Calculated ionisation energy and band gap of films with (11-20) faces

The table lists the ionisation energy and band gap of 10 films with (11-20) faces. All values were calculated with PBEsol in CP2K. Structures were not relaxed in this step. They had been relaxed beforehand with r2SCAN.

| crystal | crystal structure | film | ionisation energy (eV) | band gap (eV) |
|---|---|---|---|---|
| BaAgAs(11-20) | P6_3/mmc | 9.1 Å | 3.4 | 0.417 |
| SnPbTeSe(11-20) | R3m | 6.6 Å | 4.5 | 0.481 |
| Ga2BAs3(11-20) | P3m1 | 7.7 Å | 5.0 | 0.698 |
| Al4GaSb2As3(11-20) | R3m | 8.3 Å | 5.0 | 0.833 |
| AlGa4Sb2As3(11-20) | R3m | 4.1 Å | 5.0 | 1.383 |
| Al2SbAs(11-20) | P3m1 | 8.4 Å | 5.1 | 1.330 |
| In3P2N(11-20) | P3m1 | 5.9 Å | 5.1 | 0.516 |
| AlAs(11-20) | wurtzite | 6.0 Å | 5.4 | 1.028 |
| Zn3SeS2(11-20) | P3m1 | 3.9 Å | 6.0 | 2.714 |
| LiSbO3(11-20) | R-3 | 5.2 Å | 7.1 | 1.906 |

Where the band gap is larger, the ionisation energy is mostly higher too. Compare AlGa4Sb2As3(11-20) with In3P2N(11-20). AlGa4Sb2As3(11-20) has the larger band gap of the two, 1.383 eV against 0.516 eV. Its ionisation energy is still lower, 5.0 eV against 5.1 eV. This pair is an exception.